# Crystals of two elements compared by extinction coefficient at 193 nm and reflectance at 589 nm

None of the values below were measured. The extinction coefficient at 193 nm and reflectance at 589 nm of these 6 crystals of two elements were calculated with r2SCAN+rVV10 (shifted to the HSE06 gap) in VASP 6.6.1.

| crystal | structure | extinction coefficient at 193 nm | reflectance at 589 nm (%) |
|---|---|---|---|
| GeH4 | P2_12_12_1 | 0.00 | 6.09 |
| Ge2O3 | R-3 | 0.74 | 11.60 |
| Sn2O3 | R-3 | 0.81 | 13.52 |
| PbS | Cmcm | 2.09 | 39.12 |
| SnSe | Pnma | 2.49 | 46.05 |
| WSe2 | P6_3/mmc | 2.73 | 37.95 |

Looking at extinction coefficient at 193 nm alone, WSe2 leads with 2.73, and GeH4 trails with 0.00. By and large, the higher the extinction coefficient at 193 nm, the higher the reflectance at 589 nm. The tendency has exceptions, among them WSe2 and PbS. Although the extinction coefficient at 193 nm of WSe2 is higher, at 2.73 against 2.09, its reflectance at 589 nm is lower: 37.95 % against 39.12 %.